# Computed values of surface energy and work function, films with (110) faces

We ran PBEsol calculations in SIESTA for 19 films with (110) faces. The table gives the resulting surface energy and work function for each of them.

```
crystal        crystal structure    film  surface energy (J/m²)  work function (eV)
LiTiO2(110)               P4/mmm   4.2 Å                  0.937                 2.2
TiN(110)               rock salt   7.4 Å                  3.200                 2.8
Zr2Cu(110)                  C2/m  12.0 Å                  2.050                 3.0
TaNbP2(110)                 Pmm2   5.9 Å                  2.622                 3.9
ScAlCdAg(110)              F-43m   9.4 Å                  1.252                 4.0
TiNbCu2(110)                P4mm   8.8 Å                  2.378                 4.0
WMo6(110)                   C2/m  12.9 Å                  3.534                 4.0
Si5Pb(110)                  C2/m   3.9 Å                  0.803                 4.3
Ga2Cu(110)          antifluorite  10.2 Å                  1.201                 4.4
V(110)                       bcc   6.4 Å                  2.825                 4.5
AlAs(110)              rock salt  13.0 Å                  0.861                 4.6
FeW3(110)                  Fm-3m   6.5 Å                  3.409                 4.7
Fe(110)                      bcc   7.9 Å                  3.174                 4.7
CdO(110)               rock salt  10.1 Å                  1.598                 4.7
NiCu(110)                 P4/mmm  12.2 Å                  2.645                 4.7
MoB(110)                I4_1/amd   5.5 Å                  3.263                 4.7
Al2NiPt(110)              P4/mmm   4.2 Å                  1.720                 4.9
RuSi(110)              CsCl type   8.2 Å                  2.102                 4.9
TaAs2(110)                  C2/m   6.2 Å                  1.609                 5.0
```

Looking at the surface energy column, the values range from 0.803 J/m² for Si5Pb(110) up to 3.534 J/m² for WMo6(110). For these crystals, the surface energy and the work function appear to be unrelated. Averaged over the 3 crystals that contain aluminium, the surface energy is 1.278 J/m². For the remaining crystals the mean is 2.334 J/m². Compare TiN(110) and Fe(110): with a surface energy of 3.200 J/m² and 3.174 J/m², they are very close, yet the work function is 2.8 eV for one and 4.7 eV for the other.